Table of elastic constant C44, minimum optical phonon frequency, Young's modulus and elastic constant C12 for crystals of three elements

This table contains 12 crystals of three elements together with their elastic constant C44, minimum optical phonon frequency, Young's modulus and elastic constant C12. None of the values were taken from elsewhere, since I calculated all of them with PBE in the unnamed code.

| crystal | C44 (GPa) | min. optical phonon at Γ (cm⁻¹) | Young's modulus (GPa) | C12 (GPa) |
|---|---|---|---|---|
| AlGaO3 (cubic perovskite) | 61.24 | -294.6 | 166.04 | 121.58 |
| MgNi3O4 (Pm-3n) | 49.83 | -195.7 | 192.95 | 111.52 |
| InRuSn4 (I4/mcm) | 10.86 | 22.3 | 55.85 | 36.30 |
| CuScO2 (P6_3/mmc) | 21.00 | 52.6 | 125.66 | 65.36 |
| Li2TiF6 (P4_2/mnm) | 24.45 | 76.2 | 68.59 | 39.33 |
| InBP2 (P3m1) | 40.34 | 79.5 | 108.44 | 47.42 |
| YInN2 (P4/nmm) | 112.49 | 89.2 | 243.24 | 57.14 |
| ZrHfN2 (P4/nmm) | 118.19 | 112.7 | 383.10 | 205.69 |
| Al3InO6 (R-3) | 85.51 | 131.6 | 260.83 | 152.49 |
| TaMoC2 (P4/mmm) | 154.88 | 138.4 | 484.72 | 251.60 |
| TiWSi2 (P-6m2) | 135.41 | 158.8 | 210.92 | 110.09 |
| Li2TiAl (Heusler) | 72.46 | 231.1 | 108.94 | 43.30 |

There is a rough trend in the table. The crystals with a higher elastic constant C44 usually also have a higher minimum optical phonon frequency. An example that breaks the pattern is AlGaO3 compared with CuScO2. Its elastic constant C44 (61.24 GPa) is higher than that of CuScO2 (21.00 GPa), and still its minimum optical phonon frequency (-294.6 cm⁻¹) is lower than the 52.6 cm⁻¹ of CuScO2. For the 4 crystals that contain oxygen, I got a mean minimum optical phonon frequency of -76.5 cm⁻¹, compared with 113.5 cm⁻¹ for all other crystals in the table.

I have listed imaginary phonon frequencies as negative numbers in the table. Wherever one appears, the structure is not stable in this form.